# Distance to the site's neighbours and substitution energy for point defects in crystals that contain oxygen

I computed distance to the site's neighbours and substitution energy for 15 point defects in crystals that contain oxygen with PBEsol, using VASP. The results are in the table.

<table>
<tr><th>crystal</th><th>crystal structure</th><th>defect</th><th>mean distance to neighbours (Å)</th><th>substitution energy (eV)</th></tr>
<tr><td>Zr3GeO8</td><td>I-42m</td><td>S-doped, cell of 24 atoms</td><td>2.4774</td><td>4.8</td></tr>
<tr><td>LuPO4</td><td>I4_1/amd</td><td>Y-doped, cell of 36 atoms</td><td>2.3145</td><td>-0.3</td></tr>
<tr><td>AlInCdO4</td><td>R3m</td><td>Pb-doped, +1.5% biaxial strain in the (0001) plane, cell of 28 atoms</td><td>2.2962</td><td>2.1</td></tr>
<tr><td>RbAgO</td><td>I4/mmm</td><td>Pb-doped, cell of 36 atoms</td><td>2.2041</td><td>0.4</td></tr>
<tr><td>Na3BiO4</td><td>P2/c</td><td>Zr-doped, cell of 32 atoms</td><td>2.1298</td><td>-5.5</td></tr>
<tr><td>LiPb2BiO6</td><td>R3</td><td>Hf-doped, cell of 30 atoms</td><td>2.0855</td><td>-7.9</td></tr>
<tr><td>Zr2HfTiO8</td><td>Pm</td><td>N-doped, cell of 24 atoms</td><td>2.0312</td><td>5.7</td></tr>
<tr><td>HfZn2GeO6</td><td>R3</td><td>Nb-doped, cell of 40 atoms</td><td>2.0238</td><td>-1.7</td></tr>
<tr><td>ScTaO4</td><td>I4_1md</td><td>Ti-doped, cell of 36 atoms</td><td>1.9860</td><td>2.0</td></tr>
<tr><td>BaSrHfTiO6</td><td>I-4</td><td>Sb-doped, cell of 40 atoms</td><td>1.9835</td><td>6.1</td></tr>
<tr><td>WMoO6</td><td>P4mm</td><td>F-doped, cell of 32 atoms</td><td>1.9765</td><td>-1.3</td></tr>
<tr><td>HfIrRu2O8</td><td>Immm</td><td>N-doped, cell of 24 atoms</td><td>1.9706</td><td>2.7</td></tr>
<tr><td>NbCuO3</td><td>R-3c</td><td>Mo-doped, cell of 40 atoms</td><td>1.9634</td><td>2.7</td></tr>
<tr><td>MgAl2O4</td><td>R3m</td><td>Si-doped, cell of 28 atoms</td><td>1.9340</td><td>3.8</td></tr>
<tr><td>W3MoO12</td><td>P4</td><td>Ta-doped, cell of 32 atoms</td><td>1.9291</td><td>-0.5</td></tr>
</table>

The substitution energy ranges from -7.9 eV for Hf-doped LiPb2BiO6 to 6.1 eV for Sb-doped BaSrHfTiO6. The distance to the site's neighbours and the substitution energy show no clear connection here. The distance to the site's neighbours hardly differs between N-doped Zr2HfTiO8 (2.0312 Å) and Nb-doped HfZn2GeO6 (2.0238 Å). The substitution energy does: 5.7 eV against -1.7 eV. All defects here are neutral. Their energies refer to exchange of atoms with the pure elements.